Maximum shift of a host atom and defect formation energy for a set of point defects in crystals that contain zirconium

The 11 point defects in crystals that contain zirconium in the table are listed with their maximum shift of a host atom and defect formation energy. These were obtained from calculations with SevenNet-0 in SevenNet.

```
crystal,crystal structure,defect,max. shift of a host atom (Å),defect formation energy (eV)
ZrHfTiN3,Imm2,"Hf vacancy, cell of 29 atoms",0.131,3.3
ZrHf2TiO8,I-42m,"O vacancy (3-fold site), cell of 23 atoms",0.378,6.2
ZrTiSi4,Amm2,"Ti vacancy, cell of 29 atoms",0.162,2.9
ZrHfSiGeO8,I-4m2,"O vacancy (next to 1 Si), cell of 35 atoms",0.257,5.7
ZrTi2N3,P-3m1,"B interstitial, cell of 25 atoms",0.413,2.9
ZrC,rock salt,"Zr interstitial, cell of 33 atoms",0.436,9.6
ZrHfN2,Pm,"Hf vacancy (site 3 of 3), cell of 23 atoms",0.145,2.8
ZrNbCN,P4/mmm,"Nb vacancy, cell of 31 atoms",0.099,2.5
ZrTiN2,R-3m,"Zr-on-Ti antisite, cell of 28 atoms",0.051,0.2
Zr3Hf2N5,C2/m,"Zr vacancy (site 1 of 2), cell of 29 atoms",0.106,2.5
ZrHfCN,P3m1,"N vacancy, cell of 35 atoms",0.148,3.0
```

The defect formation energy and the maximum shift of a host atom tend to rise together. An exception: the Hf vacancy in ZrHfTiN3, with a higher defect formation energy than the Ti vacancy in ZrTiSi4 (3.3 eV against 2.9 eV), has a maximum shift of a host atom of 0.131 Å, which is smaller than the 0.162 Å of the Ti vacancy in ZrTiSi4. The O vacancy in ZrHfSiGeO8 and the B interstitial in ZrTi2N3 deviate too: the higher defect formation energy belongs to the O vacancy in ZrHfSiGeO8 (5.7 eV, against 2.9 eV for the B interstitial in ZrTi2N3), but so does the smaller maximum shift of a host atom (0.257 Å, against 0.413 Å). Highest value of defect formation energy: the Zr interstitial in ZrC, 9.6 eV. Lowest value: the Zr-on-Ti antisite in ZrTiN2, 0.2 eV.

The energies listed are those of neutral defects, where atoms are exchanged with the pure elements.